# Films with (100) faces, with computed density of states near the Fermi level and work function

The table below lists the density of states near the Fermi level and work function of 9 films with (100) faces, as calculated with vdW-DF2 in SIESTA 5.4.2. The calculations were performed on structures previously relaxed with PBE.

```
crystal            crystal structure                     film  DOS within 0.2 eV of the Fermi level (states/eV per atom)  work function (eV)
MnAlGe(100)                   P4/nmm                    5.8 Å                                                      0.820               4.465
BaSrCuO3(100)                   Pmmn                    3.7 Å                                                      0.323               1.024
Mn3Al5Fe2Ge5(100)                  –  10 Å, Fe at the surface                                                      0.516               4.439
LaIrSi3(100)                    I4mm                    4.3 Å                                                      0.635               4.033
In4CuAg(100)                    I422                    6.9 Å                                                      0.429               4.021
Na2Mn3Al5Ge5(100)                  –  10 Å, Na at the surface                                                      0.478               2.118
WSiGe(100)                      Cmmm                    7.0 Å                                                      0.642               4.375
Mn3Cr2Al5Ge5(100)                  –  10 Å, Cr at the surface                                                      0.538               4.427
TiNiSi2(100)                  Pmn2_1                    7.6 Å                                                      0.476               4.263
```

The density of states near the Fermi level ranges from 0.323 states/eV per atom for BaSrCuO3(100) to 0.820 states/eV per atom for MnAlGe(100). Crystals with a higher density of states near the Fermi level are generally found to have a larger work function as well, although the trend is not followed in every case. If LaIrSi3(100) is compared with Mn3Al5Fe2Ge5(100), the tendency is seen to be reversed. The density of states near the Fermi level of LaIrSi3(100) (0.635 states/eV per atom) is higher than that of Mn3Al5Fe2Ge5(100) (0.516 states/eV per atom), whereas its work function (4.033 eV) is smaller than that of Mn3Al5Fe2Ge5(100) (4.439 eV). The table may be divided into the 5 crystals that contain germanium and the others. The mean density of states near the Fermi level is 0.599 states/eV per atom in the first group and 0.466 states/eV per atom in the second. The crystals Na2Mn3Al5Ge5(100) and TiNiSi2(100) have nearly the same density of states near the Fermi level (0.478 states/eV per atom and 0.476 states/eV per atom), yet their values of work function differ clearly: 2.118 eV against 4.263 eV.